### A survey of crystals that contain titanium: computed minimum direct gaps

Calculations with the unnamed plane-wave code at the PBE0 level supply the minimum direct gaps of the 10 crystals that contain titanium assembled in the table. All crystals were first relaxed at the PBEsol level, and these structures were then used throughout. The column of mean atomic masses derives from the formulas and not from the calculations.

```
crystal	minimum direct gap (eV)	mean atomic mass (u)
Lu2Ti2O7 (Fd-3m)	5.10	50.70
Ba3HfTi2O9 (Cmm2)	4.76	55.35
Ba3ZrTi2O9 (Cmm2)	4.71	49.53
Hf2TiO6 (P-3m1)	4.39	55.65
BaSrTi2O6 (P4/mmm)	4.22	41.67
SrTiO3 (P6_3/mmc)	4.11	36.70
TiZnCu2S4 (I-4)	2.93	46.07
TiZnCu2S4 (I-42m)	2.62	46.07
TiZnCu2S4 (Pmn2_1)	2.61	46.07
TiSi4C5 (I-4m2)	2.57	22.03
```

On the whole, the minimum direct gap and the mean atomic mass rise together: where the minimum direct gap is larger, the mean atomic mass is usually higher too. A counterexample is provided by SrTiO3, whose minimum direct gap is larger than that of TiZnCu2S4 (Pmn2_1) (4.11 eV against 2.61 eV) while its mean atomic mass is lower (36.70 u against 46.07 u). A similar minimum direct gap does not guarantee a similar mean atomic mass: TiZnCu2S4 (Pmn2_1) and TiSi4C5, with 2.61 eV and 2.57 eV, have mean atomic masses of 46.07 u and 22.03 u.